This memo covers 8 crystals that contain platinum. Their volume per atom, shear modulus and maximum zone-centre phonon frequency without LO shift come from rev-vdW-DF2 calculations run in CP2K and are given in the table that follows. Unlike the other columns, the mean atomic mass needs no calculation, since the formula alone determines it.

```
crystal             volume per atom (Å³)  shear modulus (GPa)  mean atomic mass (u)  max. phonon at Γ, no LO shift (cm⁻¹)
PtWTe4 (P2/m)                       27.4                 21.3                   148                                180.26
PtSnSe3S (C2/m)                     23.2                 23.9                    97                                297.07
PtSnSe2S2 (P2/m)                    22.6                 25.4                    89                                298.25
PtMoSe4 (C2/m)                      21.6                 26.2                   101                                236.33
PtMoS4 (P2/m)                       18.6                 30.9                    70                                349.50
PtMoS4 (C2/m)                       18.6                 32.3                    70                                354.16
PtReS4 (C2/m)                       18.4                 35.9                    85                                372.73
AgPt3 (Cu3Au type)                  15.8                 69.8                   173                                202.87
```

Sorting by shear modulus and by volume per atom gives broadly opposite orders, since crystals with a higher shear modulus tend to have a smaller volume per atom. The shear modulus spans a range from 21.3 GPa for PtWTe4 up to 69.8 GPa for AgPt3.